For 12 crystals of space group P31m that contain selenium, we calculated Poisson's ratio and volume per atom with PBEsol in VASP. The results are in the table.

```json
[
  {"crystal": "Zn3Be3TeSe3S2", "Poisson's ratio": 0.28, "volume per atom (Å³)": 19.385},
  {"crystal": "Zn3Be3Te2Se3S", "Poisson's ratio": 0.28, "volume per atom (Å³)": 20.804},
  {"crystal": "Zn6Se5S", "Poisson's ratio": 0.31, "volume per atom (Å³)": 21.863},
  {"crystal": "Mg6SeS5", "Poisson's ratio": 0.36, "volume per atom (Å³)": 23.082},
  {"crystal": "ZnBe3Cd2Te3Se3", "Poisson's ratio": 0.30, "volume per atom (Å³)": 24.027},
  {"crystal": "Mg3ZnCd2Se3S3", "Poisson's ratio": 0.36, "volume per atom (Å³)": 24.343},
  {"crystal": "Mg3Zn2CdSe6", "Poisson's ratio": 0.35, "volume per atom (Å³)": 25.193},
  {"crystal": "Mg3Zn3TeSe5", "Poisson's ratio": 0.35, "volume per atom (Å³)": 25.208},
  {"crystal": "Mg6TeSe5", "Poisson's ratio": 0.36, "volume per atom (Å³)": 27.226},
  {"crystal": "CdHg5Se6", "Poisson's ratio": 0.38, "volume per atom (Å³)": 28.916},
  {"crystal": "Mg3Zn3Te5Se", "Poisson's ratio": 0.34, "volume per atom (Å³)": 29.472},
  {"crystal": "Mg6Te5Se", "Poisson's ratio": 0.36, "volume per atom (Å³)": 32.065}
]
```

Across the table, the volume per atom ranges from 19.385 Å³ for Zn3Be3TeSe3S2 to 32.065 Å³ for Mg6Te5Se. In most cases, the crystal with the larger volume per atom also has the higher Poisson's ratio. Mg3Zn3Te5Se and Mg6SeS5 break the trend. With 29.472 Å³, the volume per atom of Mg3Zn3Te5Se is larger than the 23.082 Å³ of Mg6SeS5. The Poisson's ratio of Mg3Zn3Te5Se is lower, though: 0.34 against 0.36. The 5 crystals that contain sulfur have a mean volume per atom of 21.895 Å³. For the others, the mean is 27.444 Å³.